A table of bulk modulus, volume per atom and elastic constant C44 for crystals that contain nickel

What follows is a table of 10 crystals that contain nickel with their bulk modulus, volume per atom and elastic constant C44, each value calculated with MACE-MPA-0 in MACE.

| crystal | structure | bulk modulus (GPa) | volume per atom (Å³) | C44 (GPa) |
|---|---|---|---|---|
| Co2NiGe | Heusler | 224.8 | 11.3 | 115.23 |
| Fe2NiPt | P4mm | 202.1 | 12.9 | 114.20 |
| AlFeNiRu | F-43m | 196.7 | 12.8 | 115.38 |
| Co3Ni3Cu2 | P4mm | 181.9 | 11.2 | 122.21 |
| Co2NiCu2 | R3m | 169.4 | 11.3 | 63.69 |
| NiHgF3 | cubic perovskite | 106.4 | 13.5 | 35.70 |
| Al5Ni | R-3c | 96.2 | 14.7 | 16.40 |
| Ni2CuTe4 | spinel | 64.5 | 22.9 | 25.69 |
| CaNi2Se4 | spinel | 60.6 | 22.6 | 23.44 |
| Li6NiPb2 | P-62m | 27.7 | 18.7 | 7.80 |

Co3Ni3Cu2 comes out with the highest elastic constant C44 in the table (122.21 GPa), and Li6NiPb2 with the lowest elastic constant C44 (7.80 GPa). The elastic constant C44 and the bulk modulus broadly go together here, so that a higher elastic constant C44 usually comes with a higher bulk modulus.

An example that does not follow the pattern is Co3Ni3Cu2, whose elastic constant C44 of 122.21 GPa exceeds the 115.23 GPa of Co2NiGe, while the bulk modulus of Co3Ni3Cu2 (181.9 GPa) is lower than that of Co2NiGe (224.8 GPa). The mean elastic constant C44 is 100.38 GPa for the 3 crystals that contain cobalt and 48.37 GPa for all the others.